The table below lists the distance to the site's neighbours and density of states near the Fermi level of 10 point defects in crystals that contain molybdenum, all calculated with r2SCAN in GPAW.

```json
[
  {"crystal": "TaWMo", "crystal structure": "I4mm", "defect": "20% Nb", "mean distance to neighbours (Å)": 2.97, "DOS within 0.4 eV of the Fermi level (states/eV per atom)": 0.481},
  {"crystal": "TaMo5", "crystal structure": "Cmmm", "defect": "20% Pb", "mean distance to neighbours (Å)": 2.86, "DOS within 0.4 eV of the Fermi level (states/eV per atom)": 0.794},
  {"crystal": "NbAl10Mo", "crystal structure": "R-3", "defect": "10% Zn", "mean distance to neighbours (Å)": 2.80, "DOS within 0.4 eV of the Fermi level (states/eV per atom)": 0.375},
  {"crystal": "TaWMo2Si8", "crystal structure": "Pmmm", "defect": "12.5% In", "mean distance to neighbours (Å)": 2.78, "DOS within 0.4 eV of the Fermi level (states/eV per atom)": 0.288},
  {"crystal": "TaWMo2", "crystal structure": "P2/m", "defect": "25% Ti", "mean distance to neighbours (Å)": 2.77, "DOS within 0.4 eV of the Fermi level (states/eV per atom)": 0.556},
  {"crystal": "Ti3MoSi4", "crystal structure": "Pm", "defect": "25% Sn", "mean distance to neighbours (Å)": 2.76, "DOS within 0.4 eV of the Fermi level (states/eV per atom)": 0.592},
  {"crystal": "TiMo7", "crystal structure": "Cmmm", "defect": "14.3% Nb", "mean distance to neighbours (Å)": 2.75, "DOS within 0.4 eV of the Fermi level (states/eV per atom)": 0.626},
  {"crystal": "MoN", "crystal structure": "P6_3/mmc", "defect": "25% Cl", "mean distance to neighbours (Å)": 2.72, "DOS within 0.4 eV of the Fermi level (states/eV per atom)": 0.485},
  {"crystal": "AlNiCuMo", "crystal structure": "Pmmm", "defect": "25% Ga", "mean distance to neighbours (Å)": 2.65, "DOS within 0.4 eV of the Fermi level (states/eV per atom)": 0.908},
  {"crystal": "TiMoN2", "crystal structure": "P-6", "defect": "16.7% Nb", "mean distance to neighbours (Å)": 2.15, "DOS within 0.4 eV of the Fermi level (states/eV per atom)": 0.160}
]
```

No clear tendency linked the density of states near the Fermi level to the distance to the site's neighbours among these crystals.